**Computed band gaps for a set of crystals that contain selenium**

For 10 crystals that contain selenium, the band gaps were calculated with r2SCAN+D3(BJ)-ATM in the unnamed plane-wave code. The results follow. Prior to the calculations, each structure was relaxed using PBE. The mean atomic mass is not a computed result. It follows from the chemical formula.

| crystal | structure | band gap (eV) | mean atomic mass (u) |
|---|---|---|---|
| ZnHg2SeS2 | P3m1 | 0.00 | 102 |
| Mg6ZnSe7 | R-3m | 1.54 | 55 |
| HfSeS | R3m | 0.63 | 97 |
| In4SeS3 | Pm | 1.68 | 79 |
| TaVSe5 | Pm | 0.00 | 90 |
| Mg2Zn3SnSe3S3 | P31m | 1.15 | 58 |
| ScSb3Te2Se | R3m | 0.00 | 106 |
| Zn2Hg3Te3Se2 | R3m | 0.00 | 127 |
| In8TeSeS6 | Cm | 1.56 | 82 |
| MgZn3Se2S2 | P3m1 | 1.99 | 55 |

For the 3 entries that contain magnesium, the mean band gap comes to 1.56 eV. For the rest it is 0.55 eV. Where the band gap is larger, the mean atomic mass is mostly lower.

In4SeS3 and Mg6ZnSe7 depart from this. In4SeS3 has the larger band gap (1.68 eV against 1.54 eV), yet its mean atomic mass is higher (79 u against 55 u). In8TeSeS6 and Mg2Zn3SnSe3S3 form a further exception. Although In8TeSeS6 has a larger band gap (1.56 eV, compared with 1.15 eV for Mg2Zn3SnSe3S3), its mean atomic mass is higher: 82 u, compared with 58 u.